### Maximum shift of a host atom and outward shift of the neighbours for a set of palladium vacancies

We calculated the maximum shift of a host atom and outward shift of the neighbours of 10 palladium vacancies with PET-OMAD-S, using UPET 0.3.1. The results are collected in the table.

\begin{tabular}{lrrrr}
\hline
crystal & crystal structure & defect & max. shift of a host atom (Å) & mean outward shift of neighbours (Å) \\
\hline
PdPtS4 & – & Pd vacancy, sheet, cell of 35 atoms & 0.59 & -0.2 \\
Pd3Bi2S2 & R-3m & Pd vacancy, cell of 27 atoms & 0.45 & -0.2 \\
Pd2Pt2Si3Ge & Pm & Pd vacancy (next to 2 Ge, 4 Pt and 4 Si), cell of 31 atoms & 0.26 & -0.1 \\
Ga5Pd & I4/mcm & Pd vacancy, cell of 23 atoms & 0.14 & -0.1 \\
PdPtW & Imm2 & Pd vacancy, −1.2\% biaxial strain in the (001) plane, cell of 26 atoms & 0.09 & 0.0 \\
CuPd3 & I4/mmm & Pd vacancy (site 2 of 2), cell of 31 atoms & 0.06 & 0.0 \\
AuPd3 & Cu3Au type & Pd vacancy, cell of 31 atoms & 0.05 & 0.0 \\
CuPd7 & Fm-3m & Pd vacancy (next to 12 Pd), cell of 31 atoms & 0.05 & 0.0 \\
AuPd & R-3m & Pd vacancy, cell of 31 atoms & 0.04 & 0.0 \\
SrPd2 & cubic Laves & Pd vacancy, cell of 23 atoms & 0.04 & 0.0 \\
\hline
\end{tabular}

The 3 crystals that contain platinum have a mean maximum shift of a host atom of 0.31 Å. For the others, the mean is 0.12 Å. If one sorts the crystals by outward shift of the neighbours, the maximum shift of a host atom mostly moves the other way: a larger outward shift of the neighbours tends to come with a smaller maximum shift of a host atom.